Point defects in crystals that contain arsenic: maximum gap near the Fermi level and maximum atomic spin moment

The table below has 6 point defects in crystals that contain arsenic in it. The columns are maximum gap near the Fermi level and maximum atomic spin moment. None of it is measured. It all comes from LDA runs in VASP. One thing to know: the crystal structures came from an earlier relaxation with PBEsol.

```
crystal	crystal structure	defect	max. gap near the Fermi level (eV)	max. spin moment of an atom (μB)
CaMgAsI	Pmm2	Ge-doped, cell of 32 atoms	0.33	0.26
Al4AsP3	Cm	As vacancy, cell of 31 atoms	1.04	0.04
CsAs4F13	I-4	F vacancy (site 4 of 4), cell of 35 atoms	2.54	0.40
Al8SbAs7	C2	Al-on-As antisite (site 1 of 4), cell of 32 atoms	0.43	0.00
CdAs2O6	P-31m	Mo-doped, cell of 27 atoms	1.90	0.61
Li3AsO4	Pmn2_1	N-doped, cell of 32 atoms	2.98	0.54
```

Now compare the maximum atomic spin moment with the maximum gap near the Fermi level. A larger maximum atomic spin moment mostly comes with a larger maximum gap near the Fermi level. But look at Ge-doped CaMgAsI and the As vacancy in Al4AsP3. Ge-doped CaMgAsI has the larger maximum atomic spin moment, 0.26 μB against 0.04 μB. Yet its maximum gap near the Fermi level is smaller: 0.33 eV against 1.04 eV. For the maximum atomic spin moment, the two ends are Mo-doped CdAs2O6 at 0.61 μB and the Al-on-As antisite in Al8SbAs7 at 0.00 μB.